# Calculated mean nearest-neighbour distance, work function and density of states near the Fermi level for films with (0001) faces

Below are the mean nearest-neighbour distance, work function and density of states near the Fermi level for 14 films with (0001) faces, calculated with PBE as implemented in Quantum ESPRESSO.

```
crystal          crystal structure                     film  mean nearest-neighbour distance (Å)  work function (eV)  DOS within 0.2 eV of the Fermi level (states/eV per atom)
Ca2LaY(0001)                     –   9 Å, Ca at the surface                                 3.55                2.99                                                        1.5
Pb(0001)                       hcp                   11.7 Å                                 3.45                3.81                                                        0.6
In(0001)                  P6_3/mmc                    5.5 Å                                 3.38                3.93                                                        0.7
Sc2Hf3Cd3(0001)                  –  10 Å, Cd at the surface                                 3.00                3.94                                                        1.0
TiTa(0001)                       –   9 Å, Ta at the surface                                 2.87                4.91                                                        1.8
Ti3Sn(0001)                      –   7 Å, Sn at the surface                                 2.87                4.20                                                        2.0
Cu2Ag(0001)                      –   7 Å, Cu at the surface                                 2.71                4.52                                                        0.4
Zn(0001)                       hcp                    7.4 Å                                 2.63                4.23                                                        0.2
TaSi2(0001)                      –   9 Å, Ta at the surface                                 2.60                4.23                                                        0.8
Ru(0001)                       hcp                    8.5 Å                                 2.59                4.99                                                        1.3
Cu2Rh(0001)                      –  13 Å, Rh at the surface                                 2.57                5.44                                                        1.0
WMo3(0001)                    R-3m                    5.5 Å                                 2.53                4.04                                                        1.1
CuRh(0001)                       –   8 Å, Rh at the surface                                 2.52                5.47                                                        1.0
FeCo2(0001)              CdI2 type                   12.3 Å                                 2.49                5.00                                                        1.3
```

Of all the entries, Ti3Sn(0001) shows the highest density of states near the Fermi level (2.0 states/eV per atom) and Zn(0001) the lowest (0.2 states/eV per atom). Comparing the density of states near the Fermi level with the work function row by row, no consistent pattern shows up.